The table lists the distance to the site's neighbours and change in volume per atom of 12 point defects in crystals that contain tantalum. All values were calculated with r2SCAN+D3(BJ) in VASP 6.6.1.

```
crystal    crystal structure                      defect  mean distance to neighbours (Å)  change in volume (%)
Ta2CuS4                 P3m1  Br-doped, cell of 28 atoms                            2.287                   0.9
TaWSe2S2               P-6m2   P-doped, cell of 24 atoms                            2.388                  -0.5
TaWSeS3                 P3m1                     16.7% P                            2.440                   0.5
TaSe2                    R3m                       25% P                            2.447                  -3.6
TaReMo2S8               Pmm2  Cl-doped, cell of 24 atoms                            2.497                   0.5
TaMoSeS3                P3m1                    8.33% As                            2.518                   0.3
TaWSe4                 P-3m1  As-doped, cell of 36 atoms                            2.553                  -0.1
HfTaTeSe3                 Pm                       25% Y                            2.772                   2.5
HfTaTe2S2               P3m1                    12.5% Br                            2.859                   0.5
TaWTe2Se2               P3m1  Sb-doped, cell of 24 atoms                            2.896                  -1.0
Ta2Se                 P4/nmm                      25% Sb                            3.066                   3.9
Ta2W2TeS7               P3m1  Bi-doped, cell of 36 atoms                            3.105                   0.5
```

The distance to the site's neighbours is largest for Bi-doped Ta2W2TeS7 (3.105 Å) and smallest for Br-doped Ta2CuS4 (2.287 Å). The distance to the site's neighbours and the change in volume per atom show no clear relation in this table.